Below are calculated values of the volume per atom, Young's modulus and Debye temperature for 9 crystals that contain lithium. The method is LDA, and the program is GPAW.

| crystal | volume per atom (Å³) | Young's modulus (GPa) | elastic Debye temperature (K) |
|---|---|---|---|
| CaLi2 (cubic Laves) | 25.8 | 20.47 | 293 |
| CsLi3Br4 (Pm-3m) | 29.6 | 24.96 | 182 |
| Li2GaInTe4 (I-4) | 29.7 | 32.22 | 169 |
| LiIn (CsCl type) | 17.8 | 62.68 | 266 |
| LiAlTe2 (R-3m) | 23.0 | 75.20 | 282 |
| Li3As (P6_3/mmc) | 15.2 | 78.72 | 474 |
| Li2Pt (P6/mmm) | 12.8 | 90.09 | 278 |
| Li3HF2 (C2/c) | 7.8 | 127.17 | 831 |
| LiAlSi (half-Heusler) | 16.7 | 133.36 | 674 |

The Debye temperature is highest for Li3HF2, with 831 K. It is lowest for Li2GaInTe4, with 169 K. As a tendency, the volume per atom is smaller in crystals whose Debye temperature is higher. This does not hold for every pair. CaLi2 does not fit the pattern when set beside LiIn. Its Debye temperature is higher (293 K against 266 K). Its volume per atom is larger (25.8 Å³ against 17.8 Å³). For LiAlTe2 and Li2Pt, the Debye temperature is nearly the same, 282 K against 278 K. The volume per atom differs clearly, 23.0 Å³ against 12.8 Å³.

The volumes here come from LDA. They are usually slightly smaller than measured, which makes the densities slightly too high.